This table gives calculated volume per atom, formation energy and effective electron mass for 8 crystals that contain germanium. The method is PBE, and the calculations were done in VASP.

```
crystal     structure  volume per atom (Å³)  formation energy (eV/atom)  electron mass (mₑ)
TiGeO4           Cmmm                10.253                      −2.324                 0.5
Al4GeO8          C2/m                10.212                      −2.705                 0.4
ScInGe2O7          C2                13.171                      −2.081                 0.4
ZrSiGeS6           P2                33.225                      −0.541                 1.1
HfSiGeSnO8        P-1                10.737                      −2.243                 0.3
Sc2GeSeS3        Imm2                21.789                      −1.285                 0.5
W2GeSnO10          Pm                18.147                      −1.732                 0.7
SiGeO4           Fmmm                19.741                      −2.146                 0.5
```

The formation energy mostly follows the volume per atom. A larger volume per atom usually comes with a higher formation energy. SiGeO4 and ScInGe2O7 go against this. Although SiGeO4 has the larger volume per atom of the two (19.741 Å³ and 13.171 Å³), its formation energy of −2.146 eV/atom is lower than the −2.081 eV/atom of ScInGe2O7. At one end of the volume per atom column stands ZrSiGeS6 with 33.225 Å³. At the other end stands Al4GeO8 with 10.212 Å³.